Formation energy and band gap of crystals of space group Pm that contain selenium: calculated values

This table contains 11 crystals of space group Pm that contain selenium. For each, the formation energy and band gap were calculated with PBE in VASP. With PBE, calculated band gaps tend to fall short of measured ones.

| crystal | formation energy (eV/atom) | band gap (eV) |
|---|---|---|
| Sb2Te2Se | -0.17 | 0.2 |
| Mg4Zn4Te7Se | -0.67 | 1.1 |
| Cd4Fe2Te3Se3 | -0.26 | 0.0 |
| Zn2Pb2Se3S | -0.47 | 0.3 |
| Na2Ga2SeS3 | -0.53 | 0.0 |
| Zn6Be4Te6SeS3 | -0.51 | 0.5 |
| ZnCd3Se3S | -0.64 | 0.7 |
| Zn7HgSe8 | -0.63 | 0.6 |
| Bi2Sb2Te5Se | -0.20 | 0.5 |
| Zn8Te3Se3S2 | -0.59 | 0.5 |
| TaSbSe5 | -0.28 | 0.0 |

Across the table, the formation energy mostly decreases as the band gap increases. Compared with Na2Ga2SeS3, Bi2Sb2Te5Se has a larger band gap (0.5 eV against 0.0 eV) but a formation energy that is higher (-0.20 eV/atom against -0.53 eV/atom). This pair runs against the tendency. A mean band gap of 0.6 eV is found for the 6 crystals that contain zinc, compared with 0.1 eV for the rest.